Calculated shear modulus, mean nearest-neighbour distance and density of crystals that contain germanium

The following table holds calculated shear modulus, mean nearest-neighbour distance and density for 12 crystals that contain germanium. We run all calculations with SevenNet-l3i5 in SevenNet.

\begin{tabular}{lrrr}
\hline
crystal & shear modulus (GPa) & mean nearest-neighbour distance (Å) & density (g/cm³) \\
\hline
Si6GeSnO16 (C2/m) & 160 & 1.80 & 4.88 \\
Hf2Ti2Si3Ge (Pm) & 69 & 2.55 & 7.67 \\
MgZnSi2GeO8 (Cm) & 57 & 1.73 & 3.99 \\
SrZrCo4Ge4 (C2/m) & 43 & 2.45 & 7.36 \\
Ni2PtSi4Ge (P2/m) & 41 & 2.35 & 7.06 \\
VCu2Ge (P4/mmm) & 39 & 2.56 & 7.94 \\
ZnGeSeC (I2\_12\_12\_1) & 39 & 2.13 & 5.40 \\
Zr3Mn3Ir3Si2Ge (Imm2) & 34 & 2.63 & 10.77 \\
Pt2SiGe (P2\_1/m) & 28 & 2.47 & 12.52 \\
Zn2SiGeAs4 (Ama2) & 20 & 2.40 & 4.78 \\
MgScGe (P6\_3/mmc) & 18 & 2.79 & 4.01 \\
La2MnCoGe2 (P-4m2) & 18 & 2.67 & 7.01 \\
\hline
\end{tabular}

Crystals with a higher shear modulus mostly have a smaller mean nearest-neighbour distance. The tendency does not hold for Hf2Ti2Si3Ge and ZnGeSeC. With 69 GPa against 39 GPa, Hf2Ti2Si3Ge has the higher shear modulus, yet its mean nearest-neighbour distance (2.55 Å) is larger than that of ZnGeSeC (2.13 Å). A further case is VCu2Ge, which has a higher shear modulus than Zn2SiGeAs4 (39 GPa and 20 GPa) but a mean nearest-neighbour distance that is larger than the one for Zn2SiGeAs4 (2.56 Å versus 2.40 Å).